MACE-MPA-0+D3(BJ) calculations with MACE 0.3.16 were performed for 9 sheets that contain niobium, and the resulting mean nearest-neighbour distance, energy above the bulk and layer spacing are given in the table.

<table>
<tr><th>crystal</th><th>form</th><th>mean nearest-neighbour distance (Å)</th><th>energy above the bulk (J/m²)</th><th>layer spacing (Å)</th></tr>
<tr><td>NaLiNb2Br12</td><td>2 layers</td><td>2.57</td><td>0.304</td><td>9.89</td></tr>
<tr><td>ScNbBr2N2</td><td>2 layers</td><td>2.28</td><td>0.276</td><td>8.38</td></tr>
<tr><td>NbReWS6</td><td>2 layers</td><td>2.41</td><td>0.568</td><td>6.05</td></tr>
<tr><td>NaNbCl6</td><td>2 layers</td><td>2.43</td><td>0.268</td><td>9.48</td></tr>
<tr><td>NbIBrO</td><td>2 layers</td><td>2.31</td><td>0.286</td><td>7.24</td></tr>
<tr><td>NbSeSBr2</td><td>2 layers</td><td>2.46</td><td>0.358</td><td>6.34</td></tr>
<tr><td>Nb2O5</td><td>2 layers</td><td>1.86</td><td>0.487</td><td>7.18</td></tr>
<tr><td>NbBr2O</td><td>2 layers</td><td>2.26</td><td>0.280</td><td>6.57</td></tr>
<tr><td>Nb2SeS3Br4</td><td>3 layers</td><td>2.43</td><td>0.378</td><td>6.31</td></tr>
</table>

The mean nearest-neighbour distances range from 1.86 Å for Nb2O5 to 2.57 Å for NaLiNb2Br12. For the crystals considered here, mean nearest-neighbour distance and layer spacing vary largely independently of each other. A close match in mean nearest-neighbour distance between ScNbBr2N2 (2.28 Å) and NbBr2O (2.26 Å) is not reflected in the layer spacing, which amounts to 8.38 Å and 6.57 Å, respectively.